The table below gives the change in volume per atom and density of states near the Fermi level of 12 point defects in crystals that contain silver. All values come from r2SCAN calculations carried out in VASP.

| crystal | crystal structure | defect | change in volume (%) | DOS within 0.4 eV of the Fermi level (states/eV per atom) |
|---|---|---|---|---|
| InAgSe2 | R-3m | Ga-doped, cell of 28 atoms | −1.382 | 0.279 |
| Na3In2Ag | Fd-3m | Mg-doped, cell of 24 atoms | 2.261 | 0.331 |
| AgPt | R-3m | 25% Li | −3.129 | 0.385 |
| AlAg | P3m1 | Pb-doped, cell of 32 atoms | 2.137 | 0.330 |
| Ag | R-3m | 16.7% Au | 0.038 | 0.261 |
| Al4Ag3 | I4/mmm | B-doped, cell of 35 atoms | 0.570 | 0.316 |
| SrAg4Sb2 | R-3m | 6.25% Cd | 0.376 | 0.158 |
| Zr3Ag | P4/mmm | 16.7% Sc, −1% biaxial strain in the (001) plane | 0.814 | 1.269 |
| In2Ag3Sn | P4/mmm | Pb-doped, cell of 24 atoms | 1.576 | 0.339 |
| SrGaAg2 | R-3m | 25% Ca | −2.062 | 0.445 |
| AgAuPd4Sn4 | Pm | 12.5% Sb | 0.495 | 0.302 |
| MgZnAg6 | P4/mmm | Al-doped, cell of 32 atoms | −0.658 | 0.267 |

Knowing the change in volume per atom of a crystal in this table tells little about its density of states near the Fermi level.